### Point defects in crystals that contain selenium and their distance to the site's neighbours and substitution energy

The table we put together listed the distance to the site's neighbours and substitution energy of 21 point defects in crystals that contain selenium, all calculated with PBE+D3(BJ) in VASP.

```
crystal     crystal structure                                                                defect  mean distance to neighbours (Å)  substitution energy (eV)
W2Mo2Se5S3               P3m1                                            Sc-doped, cell of 36 atoms                            2.599                      -0.2
Ga2In2Se3S               P3m1                                            Sn-doped, cell of 32 atoms                            2.668                       1.2
HfSnSe2S2                  Pm                                            La-doped, cell of 24 atoms                            3.004                       0.0
HfTiTe2Se2               P2/m                                            Bi-doped, cell of 24 atoms                            2.995                       2.2
WSeS                    P-3m1                                             I-doped, cell of 24 atoms                            2.783                       1.9
WMoSe4                   Pmma                                             I-doped, cell of 24 atoms                            2.762                       1.5
ZrHf2Se3S3               P3m1                                            As-doped, cell of 36 atoms                            2.678                       2.7
MoTeSe                  P-6m2                                            Br-doped, cell of 24 atoms                            2.642                       1.0
GaInSe2                   R3m    Br-doped, +2% biaxial strain in the (0001) plane, cell of 28 atoms                            2.729                       0.7
BiSbTe2Se                 R3m                                            Br-doped, cell of 30 atoms                            3.068                      -0.3
HfSe2               CdI2 type  Sc-doped, −1.5% biaxial strain in the (0001) plane, cell of 27 atoms                            2.671                      -0.1
Ti2Sn2SeS7               P3m1                                            Ta-doped, cell of 36 atoms                            2.455                      -1.4
Mo2TeSeS2                P3m1                                            Br-doped, cell of 24 atoms                            2.639                       1.1
TaWSe4                  P-6m2  Sb-doped, +0.5% biaxial strain in the (0001) plane, cell of 24 atoms                            2.740                       1.8
Pb2Se2C                 I-4m2                                            As-doped, cell of 25 atoms                            2.795                      -2.6
HfTi4Se10               P-3m1                                            Ta-doped, cell of 45 atoms                            2.585                       0.9
GeSn3Se8                P-3m1                                             V-doped, cell of 36 atoms                            2.512                      -0.5
TiMoSe2S2               P-6m2                                            Sc-doped, cell of 24 atoms                            2.514                      -0.1
ZrSnSeS3                 P3m1                                            In-doped, cell of 24 atoms                            2.620                       0.7
In4TeSeS2                P3m1                                            Bi-doped, cell of 32 atoms                            2.924                       1.1
Sn2SeS3                  P3m1                                            Cl-doped, cell of 24 atoms                            2.765                      -0.4
```

Here substitution energy did not follow distance to the site's neighbours in either direction in any clear way. Averaged over the 5 crystals that contain tin, the substitution energy came to -0.3 eV, and over the rest to 0.8 eV. The highest substitution energy in the table belonged to As-doped ZrHf2Se3S3 (2.7 eV), and the lowest substitution energy belonged to As-doped Pb2Se2C (-2.6 eV).

We treated the defects as neutral. Their energies assumed that atoms were exchanged with the pure elements.